### Crystals of space group P3m1 that contain selenium compared by band gap, density and lattice parameter a

Calculations with PBE in GPAW give the band gap, density and lattice parameter a shown here. The set holds 10 crystals of space group P3m1 that contain selenium. Keep in mind one limit. These calculations cannot tell whether every crystal here can be made. Some of them exist only on paper.

| crystal | band gap (eV) | density (g/cm³) | a (Å) |
|---|---|---|---|
| Ge2Sn4Te5Se | 0.36 | 6.06 | 4.368 |
| Hg4Te3Se | 0.00 | 7.44 | 4.633 |
| MgCd3Se2S2 | 1.04 | 4.48 | 4.249 |
| Zn2CdTe2Se | 0.19 | 5.43 | 4.354 |
| FeCuSe2 | 0.00 | 5.30 | 3.918 |
| MnZnTeSe | 0.00 | 6.20 | 3.959 |
| CdHg2Te2Se | 0.00 | 6.80 | 4.605 |
| ZnCd2TeSe2 | 0.52 | 5.41 | 4.370 |
| CdHgSeS | 0.00 | 6.21 | 4.314 |
| Y2CdSe4 | 0.54 | 4.22 | 4.729 |

The 3 crystals that contain mercury have a mean band gap of 0.00 eV. The others average 0.38 eV. Density and band gap tend to move in opposite directions. Where the density is higher, the band gap is mostly smaller. Take Ge2Sn4Te5Se and FeCuSe2. Ge2Sn4Te5Se has the higher density, 6.06 g/cm³ against 5.30 g/cm³. But its band gap is larger, 0.36 eV against 0.00 eV.